Each row of the table below is one of 11 films with (110) faces that contain selenium. The columns give the minimum direct gap and electron affinity, which we calculated with PBE in VASP 6.6.1.

| crystal | crystal structure | film | minimum direct gap (eV) | electron affinity (eV) |
|---|---|---|---|---|
| KAg3Se2(110) | C2/m | 8.5 Å | 2.06 | 3.12 |
| YPbPSe(110) | P4/mmm | 8.9 Å | 0.33 | 3.27 |
| Pb3SeS2(110) | I4/mmm | 9.1 Å | 0.87 | 3.62 |
| PbSe(110) | rock salt | 13.1 Å | 0.97 | 3.75 |
| Zn3TeSe2(110) | – | 12 Å, Te at the surface | 1.34 | 3.78 |
| Sn4PbTe4Se(110) | I4mm | 9.6 Å | 0.52 | 3.85 |
| ZnSe(110) | zinc blende | 16.2 Å | 1.53 | 4.15 |
| GaCuSe2(110) | I-42d | 8.0 Å | 0.99 | 4.16 |
| GeSe2(110) | I-42d | 12.8 Å | 1.46 | 4.66 |
| InAgSe2(110) | I-42d | 10.9 Å | 0.92 | 4.70 |
| PtSnSe4(110) | Imma | 8.2 Å | 0.36 | 5.13 |

Sorting the crystals by minimum direct gap did not put the electron affinity in any clear order. The 4 crystals that contain lead had a mean electron affinity of 3.62 eV. For the other crystals the mean was 4.24 eV. The electron affinity was largest for PtSnSe4(110) at 5.13 eV and smallest for KAg3Se2(110) at 3.12 eV.